## Crystals that contain silicon and their formation energy, density of states near the Fermi level and volume per atom

Calculations with rVV10, run in VASP 6.6.1, provide the formation energy, density of states near the Fermi level and volume per atom of the 7 crystals that contain silicon listed below.

| crystal | formation energy (eV/atom) | DOS within 0.2 eV of the Fermi level (states/eV per atom) | volume per atom (Å³) |
|---|---|---|---|
| CoNi2Si6 (P-3m1) | −0.29 | 0.23 | 13.371 |
| Ni2PtSi6 (P-3m1) | −0.23 | 0.31 | 14.842 |
| Ni2RuSi6 (P-3m1) | −0.22 | 0.29 | 14.308 |
| Si2Te (Cmcm) | 0.04 | 0.18 | 26.497 |
| TaSi4Ge2C3 (P3m1) | 0.13 | 0.30 | 14.729 |
| Si4GeSn3 (P2) | 0.15 | 0.04 | 26.609 |
| HfSi3Ge2C2 (P3m1) | 0.18 | 0.32 | 15.578 |

A larger volume per atom is usually accompanied by a higher formation energy in this table. Not every pair follows the trend. Ni2PtSi6, whose volume per atom is larger than that of Ni2RuSi6 (14.842 Å³ versus 14.308 Å³), has a formation energy of −0.23 eV/atom, which is lower than the −0.22 eV/atom found for Ni2RuSi6.